The minimum direct gap and lattice parameter a reported here for 10 crystals of space group Fm-3m that contain chlorine are calculated values. I obtained them with PBE, as implemented in CP2K, and list them in the table. The mean atomic mass follows from the formula and does not depend on the calculations.

| crystal | mean atomic mass (u) | minimum direct gap (eV) | a (Å) |
|---|---|---|---|
| Li6CdCl8 | 29 | 4.2 | 10.4894 |
| Na3YCl6 | 37 | 3.9 | 10.5859 |
| Rb2ZrCl6 | 53 | 3.6 | 10.4465 |
| Cs2AlCuCl6 | 57 | 0.4 | 10.1144 |
| Cs2LiInCl6 | 60 | 2.6 | 10.5398 |
| Cs2ScAgCl6 | 63 | 3.3 | 10.6173 |
| Cs2NaLaCl6 | 64 | 5.2 | 11.1607 |
| Cs2InAgCl6 | 70 | 1.0 | 10.6914 |
| Cs2LaAgCl6 | 73 | 4.2 | 11.1185 |
| Tl3SbCl6 | 95 | 1.5 | 11.3565 |

Crystals with a higher mean atomic mass tend to have a larger lattice parameter a as well, although the trend is not strict. The trend breaks down for Cs2AlCuCl6 relative to Li6CdCl8. Its mean atomic mass is higher, at 57 u against 29 u, but its lattice parameter a is smaller, at 10.1144 Å against 10.4894 Å. The lattice parameter a ranges from 10.1144 Å for Cs2AlCuCl6 to 11.3565 Å for Tl3SbCl6.